## Crystals that contain gallium: band gaps

For 10 crystals that contain gallium, the band gaps were calculated with G0W0@PBE. The calculations were run in VASP 6.6.1, and the results are collected in the table below. The crystal structures had been relaxed with r2SCAN+D3(BJ) before these calculations. The column of mean atomic masses is derived from the formula, not from the calculations.

```
crystal    structure  band gap (eV)  mean atomic mass (u)
Ga3InTe4        P3m1            1.0                 104.3
GaTe             R3m            1.0                  98.7
GaInSe2        P-6m2            1.4                  85.6
GaIn3Se3S       P3m1            1.3                  85.4
GaSe             R3m            2.0                  74.3
GaSe            C2/m            1.6                  74.3
Ga4TeSeS2       P3m1            1.3                  68.7
Ga4Se3S         P3m1            2.1                  68.5
GaS         P6_3/mmc            2.4                  50.9
GaS            P-6m2            2.5                  50.9
```

- A larger band gap usually goes together with a lower mean atomic mass in this table.
- GaInSe2 and Ga4TeSeS2 run against this tendency. GaInSe2 has the larger band gap (1.4 eV against 1.3 eV), yet its mean atomic mass is higher (85.6 u against 68.7 u).
- The mean band gap is 1.1 eV for the 3 crystals that contain tellurium. It is 1.9 eV for all other crystals in the table.